# Calculated elastic constant C12, mean nearest-neighbour distance and Young's modulus of crystals of four elements

Here we look at 10 crystals of four elements. Their elastic constant C12, mean nearest-neighbour distance and Young's modulus were calculated with PET-MAD-S 1.6, using UPET 0.3.1, and are collected in the table.

\begin{tabular}{lrrr}
\hline
crystal & C12 (GPa) & mean nearest-neighbour distance (Å) & Young's modulus (GPa) \\
\hline
In6SbAs3N2 (P3m1) & 49.7 & 2.4144 & 66.01 \\
CuGeAsTe (R3m) & 47.7 & 2.4516 & 64.18 \\
KAgSnF6 (F-43m) & 28.4 & 2.1456 & 26.30 \\
AlGaIn2O6 (R3) & 170.1 & 1.9746 & 236.28 \\
Mg2Zn3SeS4 (I-4m2) & 29.4 & 2.3885 & 70.32 \\
RbMg2TlF6 (P4/mmm) & 43.1 & 2.1992 & 114.61 \\
Cd5Te2Se2S (R3m) & 33.3 & 2.6722 & 41.18 \\
Ti4MoC2N3 (R3m) & 156.9 & 2.1194 & 362.12 \\
AlGa5As2P4 (P3m1) & 47.4 & 2.3514 & 112.77 \\
TiTaAlRh (P4mm) & 95.3 & 2.7364 & 158.32 \\
\hline
\end{tabular}

On the whole, a higher Young's modulus goes with a higher elastic constant C12 in this table. A case that runs against it is RbMg2TlF6, whose Young's modulus of 114.61 GPa exceeds the 66.01 GPa of In6SbAs3N2, while its elastic constant C12 of 43.1 GPa is lower than the value for In6SbAs3N2, 49.7 GPa. The highest Young's modulus in the table is that of Ti4MoC2N3, at 362.12 GPa. At the other end stands KAgSnF6, with 26.30 GPa.